Computed band gap, electron affinity and ionisation energy of films that contain aluminium

This table gives computed band gap, electron affinity and ionisation energy for 15 films that contain aluminium. The calculations used HSE06@PBE as implemented in GPAW. The crystal structures were relaxed beforehand with PBE.

| crystal | crystal structure | film | band gap (eV) | electron affinity (eV) | ionisation energy (eV) |
|---|---|---|---|---|---|
| Al2InN3(11-20) | P3m1 | 4.9 Å | 1.8 | 4.1 | 5.895 |
| AlGa2InP4(010) | Cm | 9.9 Å | 2.2 | 3.7 | 5.876 |
| Al2GaAs3(100) | – | 10 Å, As at the surface | 1.5 | 4.1 | 5.603 |
| Al2AsP(11-20) | P3m1 | 9.9 Å | 2.4 | 3.6 | 5.972 |
| TaAlO4(110) | I4_1md | 6.9 Å | 5.4 | 3.9 | 9.227 |
| AlP(110) | zinc blende | 17.5 Å | 1.9 | 4.3 | 6.182 |
| InAlN2(11-20) | R3m | 10.0 Å | 1.8 | 4.2 | 5.990 |
| GaAlN2(100) | Pmn2_1 | 6.3 Å | 3.5 | 3.3 | 6.751 |
| Al3SbAs2(11-20) | P3m1 | 4.2 Å | 2.4 | 3.4 | 5.833 |
| AlGa2As2P(010) | Imm2 | 18.0 Å | 1.6 | 3.9 | 5.512 |
| AlGa2P3(010) | Imm2 | 11.7 Å | 1.9 | 4.1 | 5.951 |
| AlGaInP3(010) | Cm | 4.0 Å | 2.8 | 3.3 | 6.156 |
| Al5As4P(100) | Imm2 | 6.0 Å | 0.9 | 4.9 | 5.805 |
| AlGa2Sb3(100) | Imm2 | 4.4 Å | 1.7 | 3.6 | 5.252 |
| AlGa2As3(100) | Imm2 | 4.1 Å | 2.5 | 3.3 | 5.783 |

A larger band gap usually goes with a smaller electron affinity in this set. An exception appears for TaAlO4(110) and Al3SbAs2(11-20). Their band gaps are 5.4 eV and 2.4 eV, so the band gap of TaAlO4(110) is larger. Their electron affinities are 3.9 eV and 3.4 eV, so the electron affinity of TaAlO4(110) is larger. We separate the 8 crystals that contain gallium from the rest. Their mean electron affinity is 3.7 eV, against 4.1 eV for the others.